**Crystals that contain aluminium: calculated maximum zone-centre phonon frequency without LO shift and Drude plasma energy**

Listed below are the calculated maximum zone-centre phonon frequency without LO shift and Drude plasma energy of 6 crystals that contain aluminium. The calculations were done with PBEsol in VASP.

| crystal | structure | max. phonon at Γ, no LO shift (cm⁻¹) | Drude plasma energy (eV) |
|---|---|---|---|
| Al5Mo | R32 | 405.4 | 4.080 |
| SrAl4 | I4/mmm | 371.8 | 4.403 |
| TaAl3Ag2 | P4mm | 298.1 | 5.051 |
| TaAl | P4/mmm | 303.1 | 5.336 |
| NbAl2Ir | P4/mmm | 370.6 | 5.405 |
| AlAg3 | Cu3Au type | 206.2 | 8.421 |

Among the crystals in the table, AlAg3 has the highest Drude plasma energy (8.421 eV) and Al5Mo has the lowest Drude plasma energy (4.080 eV). Looking down the table, one sees that the maximum zone-centre phonon frequency without LO shift mostly runs opposite to the Drude plasma energy: crystals with a higher Drude plasma energy usually have a lower maximum zone-centre phonon frequency without LO shift. A comparison of NbAl2Ir with TaAl3Ag2 runs against this tendency: NbAl2Ir has a higher Drude plasma energy (5.405 eV against 5.051 eV), and yet its maximum zone-centre phonon frequency without LO shift, 370.6 cm⁻¹, is higher than the 298.1 cm⁻¹ of TaAl3Ag2.